### Computed density, band gap, formation energy and effective hole mass for crystals that contain phosphorus

We consider 8 crystals that contain phosphorus. Their density, band gap, formation energy and effective hole mass were calculated at the MS2 level with GPAW and are listed in the table.

| crystal | density (g/cm³) | band gap (eV) | formation energy (eV/atom) | hole mass (mₑ) |
|---|---|---|---|---|
| Al3AsP2 (P3m1) | 2.829 | 1.7 | -0.71 | 0.35 |
| Al2GaAsP2 (Imm2) | 3.382 | 1.8 | -0.61 | 0.31 |
| BP (zinc blende) | 2.989 | 1.7 | -0.53 | 0.31 |
| AlGaInAsP2 (Pmm2) | 4.208 | 1.7 | -0.43 | 0.25 |
| B2PN (R3m) | 3.162 | 0.8 | -0.33 | 0.33 |
| GaIn2AsP2 (Imm2) | 4.893 | 0.9 | -0.28 | 0.17 |
| GaIn2BP4 (P-4m2) | 4.421 | 0.9 | -0.07 | 0.23 |
| B4Sb2AsP (I-42m) | 5.425 | 1.0 | 0.09 | 0.26 |

In general, the formation energy is lower where the band gap is larger, with some exceptions. B4Sb2AsP runs against this trend. Its band gap is larger than that of B2PN (1.0 eV against 0.8 eV), yet its formation energy is higher (0.09 eV/atom against -0.33 eV/atom). Among these crystals, Al2GaAsP2 has the largest band gap, 1.8 eV, and B2PN the smallest, 0.8 eV. A mean band gap of 1.7 eV is found for the 3 crystals that contain aluminium, compared with 1.1 eV for the rest.